# Computed density and volume per atom of crystals of space group P-6m2 that contain nitrogen

For 8 crystals of space group P-6m2 that contain nitrogen, the density and volume per atom given below were calculated with PBEsol using VASP 6.6.1.

| crystal | density (g/cm³) | volume per atom (Å³) |
|---|---|---|
| Al5W2N7 | 7.673 | 9.28 |
| CrMo3N4 | 8.794 | 9.34 |
| NbCrN2 | 7.679 | 9.35 |
| TiNb2N3 | 7.423 | 10.28 |
| TaRuN2 | 12.407 | 10.37 |
| NbVCN | 6.189 | 11.39 |
| Al2GaInN4 | 5.279 | 11.58 |
| Cd3N | 8.340 | 17.48 |

TaRuN2 shows the highest density in the table (12.407 g/cm³), while Al2GaInN4 shows the lowest density (5.279 g/cm³). In these crystals, the volume per atom and the density do not appear to be related in any clear way. The mean atomic mass divided by the volume per atom gives the density. Expressed in u and Å³, the quotient is converted to g/cm³ by multiplying by 1.6605.